### Computed surface energy, density of states near the Fermi level and work function of films with (0001) faces

The following surface energy, density of states near the Fermi level and work function values were obtained from GPAW 26.7.0 calculations with PBE. The set comprised 11 films with (0001) faces.

| crystal | crystal structure | film | surface energy (J/m²) | DOS within 0.2 eV of the Fermi level (states/eV per atom) | work function (eV) |
|---|---|---|---|---|---|
| Li3Al2(0001) | R-3m | 4.7 Å | 0.753 | 0.6 | 2.78 |
| Li5Sn2(0001) | R-3m | 6.6 Å | 0.669 | 0.4 | 2.79 |
| Li(0001) | hcp | 10.2 Å | 0.521 | 0.5 | 3.37 |
| NbC(0001) | P6_3/mmc | 6.7 Å | 1.741 | 0.3 | 3.63 |
| Al3Pd2(0001) | P-3m1 | 10.4 Å | 1.422 | 0.2 | 4.02 |
| Zr(0001) | hcp | 7.8 Å | 1.628 | 1.8 | 4.21 |
| Li3Ga2(0001) | R-3m | 13.8 Å | 1.655 | 0.4 | 4.23 |
| Mn3Sn(0001) | P6_3/mmc | 4.3 Å | 1.470 | 1.1 | 4.30 |
| NbSi2(0001) | P6_422 | 4.4 Å | 2.108 | 0.6 | 4.35 |
| Re(0001) | P6_3/mmc | 11.2 Å | 2.750 | 0.6 | 5.07 |
| Ir(0001) | hcp | 20.0 Å | 2.200 | 1.4 | 5.56 |

A larger work function mostly went together with a higher surface energy. Mn3Sn(0001) and NbC(0001) went against this trend. Mn3Sn(0001) had the larger work function of the two (4.30 eV against 3.63 eV), yet its surface energy was lower: 1.470 J/m² against 1.741 J/m².